The table covers 9 antimony-doped crystals. Its columns give the distance to the site's neighbours and change in volume per atom, as calculated with PET-MAD-S 1.6 in UPET 0.3.1.

```
crystal   crystal structure                                                               defect  mean distance to neighbours (Å)  change in volume (%)
C                   diamond                                           Sb-doped, cell of 32 atoms                             1.90                 9.733
NiSi                  P2_13                                           Sb-doped, cell of 32 atoms                             2.68                 4.557
Pd2Si                 P-62m                                           Sb-doped, cell of 27 atoms                             2.72                 2.656
Si3Ge4Sn              P-43m                                           Sb-doped, cell of 32 atoms                             2.66                 2.122
Si3Ge5                 P3m1                                           Sb-doped, cell of 32 atoms                             2.61                 1.774
NbS               NiAs type                                           Sb-doped, cell of 48 atoms                             2.67                 1.681
SiGe2                  C2/m  Sb-doped, +0.5% biaxial strain in the (001) plane, cell of 36 atoms                             2.62                 0.901
ZnTe            zinc blende                                           Sb-doped, cell of 32 atoms                             2.57                 0.024
SiGe2Pb                Pmm2                                           Sb-doped, cell of 32 atoms                             2.65                −0.271
```

- The smallest change in volume per atom is found for Sb-doped SiGe2Pb, with −0.271 %. The largest is found for Sb-doped C, with 9.733 %.
- In this table, the distance to the site's neighbours and the change in volume per atom show no clear relation.
- Sb-doped NiSi and Sb-doped SiGe2Pb show how the change in volume per atom can differ at a similar distance to the site's neighbours. The distance to the site's neighbours is 2.68 Å and 2.65 Å. The change in volume per atom is 4.557 % and −0.271 %.